Calculations with PBEsol, performed in the unnamed code, provide the density, formation energy and mean nearest-neighbour distance of 10 crystals of two elements, which are shown in the table. The mean atomic mass is not a result of the calculations. It follows directly from the chemical formula.

```
crystal    structure  density (g/cm³)  formation energy (eV/atom)  mean nearest-neighbour distance (Å)  mean atomic mass (u)
In4Ni         I4/mmm            8.158                     -0.0098                               2.8733                 103.6
TiSi2         I4/mcm            3.674                     -0.1088                               2.5983                  34.7
Nb3Ni          Pm-3n            8.797                     -0.0765                               2.5900                  84.4
LaGa6          Pm-3m            4.710                      0.2790                               2.5458                  79.6
Cu2Pt    cubic Laves           14.342                     -0.0406                               2.4986                 107.4
Pd2Si          P-62m            9.616                     -0.7618                               2.4557                  80.3
AuBr        I4_1/amd            8.243                     -0.1303                               2.4072                 138.4
NiGe            Pnma            8.319                     -0.3728                               2.3223                  65.7
TaB2        P6_3/mmc           11.642                     -0.7111                               1.9513                  67.5
VO2         P4_2/mnm            4.777                     -2.4359                               1.9046                  27.6
```

The mean nearest-neighbour distance ranges from 1.9046 Å for VO2 to 2.8733 Å for In4Ni. A higher formation energy usually goes together with a larger mean nearest-neighbour distance in this table. A case that does not fit is that of LaGa6 and TiSi2. The formation energy is 0.2790 eV/atom for LaGa6 and -0.1088 eV/atom for TiSi2, and the mean nearest-neighbour distance is 2.5458 Å and 2.5983 Å, so the crystal with the higher formation energy here has the smaller mean nearest-neighbour distance.